## Work function and density of states near the Fermi level of films that contain molybdenum

The table lists work function and density of states near the Fermi level for 8 films that contain molybdenum, all calculated with rev-vdW-DF2 in CP2K. These calculations use geometries relaxed earlier with r2SCAN.

| crystal | crystal structure | film | work function (eV) | DOS within 0.2 eV of the Fermi level (states/eV per atom) |
|---|---|---|---|---|
| WMoN2(11-20) | P-6m2 | 5.7 Å | 4.682 | 0.421 |
| WMo2C3(010) | Cm | 8.7 Å | 4.475 | 0.422 |
| MoB2(11-20) | P6/mmm | 13.6 Å | 5.449 | 0.533 |
| W2MoSi4Ge2(100) | Fmm2 | 4.6 Å | 4.881 | 0.615 |
| WMo5(100) | C2/m | 15.4 Å | 4.418 | 0.666 |
| Ag2Mo3(100) | C2/m | 13.6 Å | 4.386 | 0.705 |
| Ta5W4Mo(101) | P4/mmm | 12.6 Å | 4.218 | 0.727 |
| TaWMo(100) | Fmm2 | 6.4 Å | 4.237 | 1.377 |

Range of density of states near the Fermi level: from 0.421 states/eV per atom for WMoN2(11-20) up to 1.377 states/eV per atom for TaWMo(100). There is a general tendency here for a larger work function to go with a lower density of states near the Fermi level. MoB2(11-20) goes against this: its work function is larger than that of WMoN2(11-20) (5.449 eV against 4.682 eV), yet its density of states near the Fermi level of 0.533 states/eV per atom is higher than the 0.421 states/eV per atom of WMoN2(11-20). W2MoSi4Ge2(100) and WMo2C3(010) likewise break the pattern. Although the work function of W2MoSi4Ge2(100) is larger (4.881 eV against 4.475 eV), its density of states near the Fermi level is higher (0.615 states/eV per atom against 0.422 states/eV per atom).